We start from a table of 11 point defects in crystals that contain selenium. For each one it gives the defect formation energy and maximum gap near the Fermi level, as calculated with PBEsol in CP2K.

| crystal | crystal structure | defect | defect formation energy (eV) | max. gap near the Fermi level (eV) |
|---|---|---|---|---|
| GaInTeSe | – | Se-on-Te antisite, sheet, cell of 36 atoms | −0.676 | 0.51 |
| Zn4CdTe4Se | R3m | Zn vacancy (site 1 of 4), cell of 29 atoms | 1.935 | 0.38 |
| La2SeO2 | C2/m | O vacancy, +1% biaxial strain in the (10-10) plane, cell of 29 atoms | 6.174 | 1.58 |
| Ge3TeSeS | Cm | S-on-Se antisite, cell of 24 atoms | −0.081 | 0.31 |
| Cd2TeSe | C222 | Cd vacancy, −3.6% biaxial strain in the (110) plane, cell of 31 atoms | 2.158 | 0.44 |
| Sc2GeTe3Se | Imm2 | Sc vacancy (next to 2 Se and 4 Te), cell of 34 atoms | 3.977 | 0.25 |
| ZrHfSe4 | – | Hf-on-Zr antisite, sheet, cell of 36 atoms | −0.045 | 0.35 |
| W3SeS5 | – | S vacancy (site 5 of 5), sheet, cell of 26 atoms | 3.321 | 1.21 |
| SnPb4Se5 | R-3m | Sn-on-Pb antisite (site 1 of 2), cell of 30 atoms | 0.155 | 0.22 |
| MgAlGaSe4 | I-4 | Ga-on-Al antisite, cell of 35 atoms | 0.616 | 2.06 |
| Ta4SeS3N4 | I4mm | S vacancy (next to 4 N, 4 S and 5 Ta), cell of 23 atoms | 1.828 | 0.45 |

The maximum gap near the Fermi level does not follow the defect formation energy in any clear way for these crystals. The defect energies assume that atoms are exchanged with the pure elements, and the defects carry no charge.